Each row gives elastic constant C12, elastic constant C13 and Poisson's ratio for one of 11 crystals that contain zirconium. The numbers were calculated with PET-OMat-S, using UPET 0.3.1.

| crystal | C12 (GPa) | C13 (GPa) | Poisson's ratio |
|---|---|---|---|
| ZrTa2N3 (P-3m1) | 221.17 | 261 | 0.374 |
| ZrHf4N5 (R-3m) | 150.16 | 178 | 0.270 |
| Zr5C2N3 (R-3m) | 129.19 | 141 | 0.240 |
| Zr3Hf2NbN6 (P3m1) | 143.97 | 134 | 0.261 |
| Zr2CrB2 (P4/mbm) | 127.95 | 99 | 0.230 |
| ZrCo6SiGe5 (P6mm) | 94.08 | 94 | 0.263 |
| Zr3N2 (R3m) | 95.51 | 92 | 0.343 |
| Zr5SiN8 (I-4) | 131.66 | 63 | 0.371 |
| SrZrPd2Bi2 (R3m) | 47.28 | 37 | 0.290 |
| Cs2ZrNi3F12 (R-3m) | 31.88 | 23 | 0.258 |
| BaLu2Zr (P-6m2) | 32.69 | 16 | 0.385 |

BaLu2Zr has the highest Poisson's ratio here (0.385). Zr2CrB2 has the lowest (0.230). The table shows no clear link between Poisson's ratio and elastic constant C13. ZrTa2N3 has a Poisson's ratio of 0.374 and Zr5SiN8 one of 0.371. Their elastic constant C13 values, 261 GPa and 63 GPa, lie well apart.